**Results for change in volume per atom and distance to the site's neighbours of lead-doped crystals**

The following table gives the calculated change in volume per atom and distance to the site's neighbours of 7 lead-doped crystals. The calculations were carried out with PBEsol in VASP 6.6.1.

| crystal | crystal structure | defect | change in volume (%) | mean distance to neighbours (Å) |
|---|---|---|---|---|
| NaCoCl3 | Cmcm | Pb-doped, cell of 30 atoms | 1.300 | 2.94 |
| Ga2InBi2Sb | P3m1 | Pb-doped, cell of 24 atoms | 2.988 | 3.00 |
| Li4TiO4 | Cmcm | Pb-doped, cell of 36 atoms | 2.795 | 2.06 |
| GaIn2AsP2 | P3m1 | Pb-doped, cell of 36 atoms | 1.277 | 2.68 |
| GaInAs2 | R3m | Pb-doped, cell of 28 atoms | 1.584 | 2.71 |
| TaNb2VN4 | Pmm2 | Pb-doped, cell of 32 atoms | 2.561 | 2.36 |
| Al4SbP3 | Cm | Pb-doped, cell of 32 atoms | 2.190 | 2.72 |

Of all entries, the change in volume per atom of Pb-doped Ga2InBi2Sb is the largest, with 2.988 %. The change in volume per atom of Pb-doped GaIn2AsP2 is the smallest, with 1.277 %. The change in volume per atom and the distance to the site's neighbours do not appear to be related in any clear way for the crystals listed here.